This brief covers 9 crystals that contain iron. Their density of states near the Fermi level, maximum atomic spin moment and degree of spin polarisation near the Fermi level were calculated with HSE06, run in the unnamed plane-wave code. Structures come from an earlier relaxation with r2SCAN.

```
crystal     structure  DOS within 0.2 eV of the Fermi level (states/eV per atom)  max. spin moment of an atom (μB)  degree of spin polarisation (%)
FeSn           P6/mmm                                                       0.31                             2.929                             2.79
Al3Fe4         I4/mmm                                                       0.30                             2.944                            15.07
GaFe3      Cu3Au type                                                       0.44                             2.916                            46.21
FeCo3Ge          Cmcm                                                       0.14                             3.256                            54.79
Ba2FeBiO6       Fm-3m                                                       0.10                             3.288                            59.25
AlFe6SnC2       Fm-3m                                                       0.25                             2.325                            64.77
SrLaFe2O5      P4/mmm                                                       0.06                             3.942                           100.00
Ba2FePbO6       Fm-3m                                                       0.09                             3.658                           100.00
SrYFe2O5       P4/mmm                                                       0.02                             3.924                           100.00
```

As a tendency, a higher degree of spin polarisation near the Fermi level goes with a lower density of states near the Fermi level. Compare GaFe3 with FeSn: the degree of spin polarisation near the Fermi level is 46.21 % against 2.79 %, so higher for GaFe3, while the density of states near the Fermi level of GaFe3 is higher, 0.44 states/eV per atom against 0.31 states/eV per atom.